For 8 crystals that contain sulfur, formation energy, effective electron mass, effective hole mass and minimum direct gap were calculated with PBE in CP2K and are given in the table.

```
crystal     structure  formation energy (eV/atom)  electron mass (mₑ)  hole mass (mₑ)  minimum direct gap (eV)
MgPb2SeS2      I4/mmm                      -0.752                0.24           0.415                    1.214
MgZn5S6            Cm                      -0.924                0.18           0.483                    2.143
Zn4SnS5           R3m                      -0.696                0.18           0.863                    1.484
CdS            P6_3mc                      -0.644                0.12           0.302                    1.050
CdSn4Te2S3        R3m                      -0.356                0.21           0.378                    0.685
GaIn2BiS6          R3                      -0.464                0.83           0.729                    1.427
Rb2Pd3S4         Fddd                      -0.764                1.06           3.779                    1.330
Mg2Zn5CdS8        R3m                      -0.939                0.18           0.637                    1.669
```

Of the crystals listed, CdSn4Te2S3 had the highest formation energy, -0.356 eV/atom, and Mg2Zn5CdS8 the lowest formation energy, -0.939 eV/atom. Where the formation energy was higher, the minimum direct gap was mostly smaller. Zn4SnS5 and Rb2Pd3S4 did not fit the tendency. Zn4SnS5 had the higher formation energy, -0.696 eV/atom against -0.764 eV/atom, and still the larger minimum direct gap, 1.484 eV against 1.330 eV. The tendency also failed for GaIn2BiS6 compared with MgPb2SeS2: the formation energy was -0.464 eV/atom for GaIn2BiS6 and -0.752 eV/atom for MgPb2SeS2, so GaIn2BiS6 had the higher formation energy, but the minimum direct gap of GaIn2BiS6 (1.427 eV) was larger than that of MgPb2SeS2 (1.214 eV). The 3 crystals that contain magnesium had a mean formation energy of -0.872 eV/atom, the others one of -0.585 eV/atom.